## Calculated density, bulk modulus and volume per atom of crystals of the CsCl type

Every value in the table below is a calculated one: SIESTA 5.4.2 was used with vdW-DF-C09 to obtain the density, bulk modulus and volume per atom of 11 crystals of the CsCl type.

```
crystal,density (g/cm³),bulk modulus (GPa),volume per atom (Å³)
LiLa,4.379,25.62,27.65
LaAg,7.967,66.67,25.72
LaAu,11.166,81.06,24.98
LaZn,6.818,64.58,24.88
AgPb,11.313,70.47,23.12
LaCu,7.506,56.50,22.39
ScAg,6.609,96.10,19.20
CdAg,10.103,102.68,18.10
MgAg,6.177,77.34,17.77
WMo,14.848,308.40,15.65
ZnAg,9.502,126.38,15.14
```

WMo stands out with the highest bulk modulus in the table (308.40 GPa), while the lowest bulk modulus belongs to LiLa (25.62 GPa). If you sort the table by volume per atom, you will find that a larger volume per atom generally means a lower bulk modulus. One exception is worth pointing out: LaAu has a larger volume per atom than LaCu (24.98 Å³ against 22.39 Å³), but its bulk modulus is higher, 81.06 GPa compared with 56.50 GPa. If we separate out the 5 crystals that contain lanthanum, their bulk modulus averages 58.89 GPa, against 130.23 GPa for the others.